Lattice parameter a, lattice parameter b and density of crystals of space group P2/m that contain boron

Listed here are 6 crystals of space group P2/m that contain boron together with their lattice parameter a, lattice parameter b and density, which were obtained from PBEsol calculations in GPAW.

```
crystal	a (Å)	b (Å)	density (g/cm³)
MnCrB8	4.63	2.87	4.47
CrFeB8	4.58	2.92	4.50
MnFeB8	4.53	2.97	4.61
MnMoB8	4.78	2.94	5.06
MnWB8	4.79	2.95	6.87
TiTa2VB4	5.44	3.17	9.36
```

The smallest lattice parameter a is found for MnFeB8 (4.53 Å), the largest lattice parameter a for TiTa2VB4 (5.44 Å). There is a general tendency for the density to be higher where the lattice parameter a is larger. Compared with MnFeB8, MnCrB8 has a larger lattice parameter a (4.63 Å vs. 4.53 Å) and still a lower density (4.47 g/cm³ vs. 4.61 g/cm³), contrary to the trend. Each step down the group in MnCrB8 4.63 Å, MnMoB8 4.78 Å, MnWB8 4.79 Å is accompanied by an increase in the lattice parameter a.